Table of lattice parameter a and formation energy for crystals with the fluorite structure

Calculations with MACE-MPA-0 in MACE 0.3.16 supplied the lattice parameter a and formation energy shown below for 12 crystals with the fluorite structure. The mean atomic mass is not a calculated result but follows directly from the formula.

```
crystal  mean atomic mass (u)   a (Å)  formation energy (eV/atom)
CO2                     14.67  4.4575                        1.53
SiO2                    20.03  4.5703                       −1.82
GeO2                    34.88  4.8193                       −1.22
IrO2                    74.74  4.9337                       −0.57
SnO2                    50.24  5.0969                       −1.61
SbO2                    51.25  5.3047                       −1.22
CoGe2                   68.06  5.6546                       −0.16
NiMo2                   83.53  5.7367                        0.67
NiW2                   142.12  5.7420                        0.78
CuMo2                   85.15  5.7988                        0.93
RhMo2                   98.27  5.9438                        0.74
HfS2                    80.87  6.2356                       −1.26
```

At one end of the range stands HfS2, with a lattice parameter a of 6.2356 Å. At the other stands CO2, with 4.4575 Å. There is a general tendency for the mean atomic mass to be higher in crystals with a larger lattice parameter a. Compared with NiW2, HfS2 has the larger lattice parameter a (6.2356 Å against 5.7420 Å) and yet the lower mean atomic mass (80.87 u against 142.12 u). Crystals that contain oxygen, 6 in number, show a mean lattice parameter a of 4.8637 Å, compared with 5.8519 Å for the rest.